### Formation energy and mean nearest-neighbour distance of crystals of space group Pm-3m

Below are the formation energy and mean nearest-neighbour distance of 11 crystals of space group Pm-3m. They were calculated with VASP, using SCAN. The mean atomic mass required no calculation. It was determined from the formula of each crystal.

```
crystal,formation energy (eV/atom),mean atomic mass (u),mean nearest-neighbour distance (Å)
GaAl3As4,-0.18,56.3,2.636
Lu3TlC,-0.71,148.3,2.556
Lu3InC,-0.72,130.3,2.563
ScRh3B,-0.85,72.9,2.206
Sc3InC,-0.87,52.3,2.455
Ca3SnSe,-1.07,63.6,2.949
Ba3ZnO,-1.17,98.7,2.948
Sr3ZnO,-1.22,68.8,2.786
Ca3ZnO,-1.36,40.3,2.600
TiV3N4,-1.38,32.1,2.064
Hf4CN3,-1.80,96.0,2.262
```

The calculated mean nearest-neighbour distance was largest for Ca3SnSe (2.949 Å) and smallest for TiV3N4 (2.064 Å). The mean nearest-neighbour distance showed no clear dependence on formation energy across the table.